Listed here are 11 films that contain silicon together with their electron affinity and band gap, each obtained from a PBEsol calculation in VASP 6.6.1.

```
crystal	crystal structure	film	electron affinity (eV)	band gap (eV)
SiO2(100)	P2_1	8.7 Å	3.1	5.2
Si5S2O8(001)	–	9 Å, S at the surface	4.2	2.9
SiC(10-10)	wurtzite	10.7 Å, H-capped	2.4	2.6
Zn2SiO4(110)	I-42d	5.0 Å	4.9	2.8
Si4Br(0001)	–	13 Å, H-capped, Br at the surface	4.6	0.5
SiGe4(100)	C2/m	17.2 Å, H-capped	3.8	0.6
SiGeO4(010)	P2_1/c	4.3 Å	5.5	3.2
ZnSiAs2(110)	I-42d	4.0 Å	4.4	1.2
SiSn(11-20)	wurtzite	4.2 Å, H-capped	2.8	2.6
Si2Ge(001)	C2/m	10.0 Å, H-capped	3.7	1.2
ZnSiO3(11-20)	R3m	9.4 Å	4.1	2.6
```

The largest electron affinity in the set belongs to SiGeO4(010) (5.5 eV), and the smallest belongs to SiC(10-10) (2.4 eV). Whatever the band gap, the electron affinity varies without any evident dependence on it in this set.